For 16 crystals that contain sulfur, the mean nearest-neighbour distance, maximum zone-centre phonon frequency without LO shift and minimum optical phonon frequency listed in the table are results of calculations carried out with UPET 0.3.1 at the PET-OMAD-S level.

| crystal | mean nearest-neighbour distance (Å) | max. phonon at Γ, no LO shift (cm⁻¹) | min. optical phonon at Γ (cm⁻¹) |
|---|---|---|---|
| Ge2Se3S (Fmm2) | 2.4737 | 330.92 | -104.6 |
| TaNbS5 (Pm) | 2.3629 | 415.49 | -85.8 |
| BeHgS2 (P-4m2) | 2.2336 | 530.58 | 65.6 |
| RbCu4S3 (P4/mmm) | 2.4330 | 288.76 | 55.2 |
| Co2Sb2SO (Pm) | 2.1967 | 401.03 | 78.1 |
| ScCdSbS4 (I-4) | 2.4789 | 342.83 | 10.2 |
| SnPbS4 (I-4) | 2.4309 | 329.53 | 49.4 |
| WS3 (P4/nmm) | 2.2115 | 538.92 | -97.4 |
| YSnSbS4 (I-4m2) | 2.7048 | 256.61 | -99.4 |
| Mg3Pb3SeS5 (P3m1) | 2.7388 | 319.68 | 33.4 |
| SiH2S (P4/mmm) | 1.8053 | 1343.37 | -134.7 |
| Mo2TeSO12 (I4mm) | 1.7044 | 1192.69 | -108.0 |
| LiInS2 (Pmmm) | 2.5193 | 312.15 | -49.2 |
| Na3SbS3 (R3c) | 2.6204 | 326.35 | 62.9 |
| Cd6Te2SeS3 (P31m) | 2.5829 | 261.42 | 30.0 |
| Li2Mg3As2S (P4/mmm) | 2.6012 | 407.44 | 78.9 |

In most of these crystals a larger mean nearest-neighbour distance is matched by a lower maximum zone-centre phonon frequency without LO shift, although this holds as a tendency rather than a rule. A counterexample is provided by Li2Mg3As2S, whose mean nearest-neighbour distance is larger than that of RbCu4S3 (2.6012 Å against 2.4330 Å) while its maximum zone-centre phonon frequency without LO shift is higher (407.44 cm⁻¹ against 288.76 cm⁻¹).

Imaginary phonon frequencies appear in the table with a negative sign. Wherever they occur, the structure in its present form is not stable.